For 9 crystals that contain nitrogen, the density, elastic constant C13 and shear modulus were calculated with PBEsol using the unnamed code. The results are tabulated below.

| crystal | density (g/cm³) | C13 (GPa) | shear modulus (GPa) |
|---|---|---|---|
| Hf2VCN2 (P3m1) | 11.6 | 176.33 | 179 |
| TaMo2N3 (R32) | 11.3 | 227.10 | 201 |
| TaV2N3 (P-6m2) | 9.8 | 147.12 | 260 |
| Mo2AsN (P-6m2) | 9.2 | 203.51 | 138 |
| NbMo3N4 (P-6m2) | 9.1 | 222.73 | 235 |
| GaIn4N5 (R-3m) | 8.3 | 96.28 | 87 |
| In5BN6 (P31m) | 6.9 | 101.44 | 69 |
| Ti2BrN (P-6m2) | 6.0 | 60.19 | 99 |
| Y2Sc5AlN8 (P4/mmm) | 4.8 | 110.53 | 145 |

The shear modulus mostly rose with the elastic constant C13 across the table. TaMo2N3 and TaV2N3 went against this tendency. TaMo2N3 had the higher elastic constant C13 (227.10 GPa against 147.12 GPa), yet its shear modulus (201 GPa) was lower than that of TaV2N3 (260 GPa). In5BN6 and Ti2BrN did not follow the tendency either. Although In5BN6 had the higher elastic constant C13, 101.44 GPa to 60.19 GPa, its shear modulus of 69 GPa was lower than the 99 GPa found for Ti2BrN. Of all entries, TaV2N3 gave the highest shear modulus (260 GPa) and In5BN6 the lowest (69 GPa).